## Summary of calculated degree of spin polarisation near the Fermi level, maximum atomic spin moment and density of states near the Fermi level in crystals of two elements

We calculated the degree of spin polarisation near the Fermi level, maximum atomic spin moment and density of states near the Fermi level of 9 crystals of two elements with mBEEF, using VASP, and collect the results here. All calculations start from structures relaxed with PBEsol.

```
crystal  structure  degree of spin polarisation (%)  max. spin moment of an atom (μB)  DOS within 0.2 eV of the Fermi level (states/eV per atom)
Co3Mo     P6_3/mmc                            23.50                              0.69                                                      0.677
Al2Ru5        R-3m                             5.75                              1.36                                                      0.675
MnPt7         Cmmm                            13.10                              4.09                                                      1.034
MnAl        P4/mmm                            47.20                              2.64                                                      0.488
Al2Fe5        R-3m                            42.31                              2.47                                                      0.657
FeNi        P4/mmm                            50.87                              2.83                                                      0.590
MnPt5         Cmmm                            14.40                              4.09                                                      0.830
MnPd5         Cmmm                            18.51                              4.18                                                      0.676
Fe3Sn     P6_3/mmc                            27.14                              2.55                                                      0.550
```

In general, crystals with a higher density of states near the Fermi level have a lower degree of spin polarisation near the Fermi level, although the relation is only approximate. One exception is Co3Mo, with a density of states near the Fermi level of 0.677 states/eV per atom and a degree of spin polarisation near the Fermi level of 23.50 %, compared with Al2Ru5, with a density of states near the Fermi level of 0.675 states/eV per atom and a degree of spin polarisation near the Fermi level of 5.75 %. Its density of states near the Fermi level is higher, but its degree of spin polarisation near the Fermi level is higher. In this table, MnPt7 has the highest density of states near the Fermi level, at 1.034 states/eV per atom, and MnAl the lowest, at 0.488 states/eV per atom.